**Work function and density of states near the Fermi level of films with (110) faces that contain ruthenium**

Listed here are the work function and density of states near the Fermi level of 8 films with (110) faces that contain ruthenium. All values were obtained from PBEsol calculations run in CP2K. The crystal structures had been relaxed beforehand with r2SCAN, a different method from the one used here.

| crystal | crystal structure | film | work function (eV) | DOS within 0.2 eV of the Fermi level (states/eV per atom) |
|---|---|---|---|---|
| NiRu(110) | P4/mmm | 7.2 Å | 5.064 | 1.733 |
| VRu(110) | CsCl type | 4.2 Å | 4.902 | 1.142 |
| V2RuMo(110) | Heusler | 4.2 Å | 4.707 | 1.053 |
| Al5CoRu4(110) | P4/mmm | 8.3 Å | 5.019 | 0.966 |
| Al5Ni2PtRu2(110) | P4/mmm | 8.5 Å | 4.878 | 0.506 |
| TiRu(110) | CsCl type | 17.2 Å | 4.650 | 0.500 |
| HfRu(110) | CsCl type | 18.1 Å | 4.416 | 0.440 |
| IrRuSi2(110) | P4/mmm | 19.0 Å | 5.083 | 0.404 |

Of all entries, NiRu(110) has the highest density of states near the Fermi level, at 1.733 states/eV per atom, while IrRuSi2(110) has the lowest density of states near the Fermi level, at 0.404 states/eV per atom. In this set of crystals, density of states near the Fermi level and work function do not appear to be related in any clear way.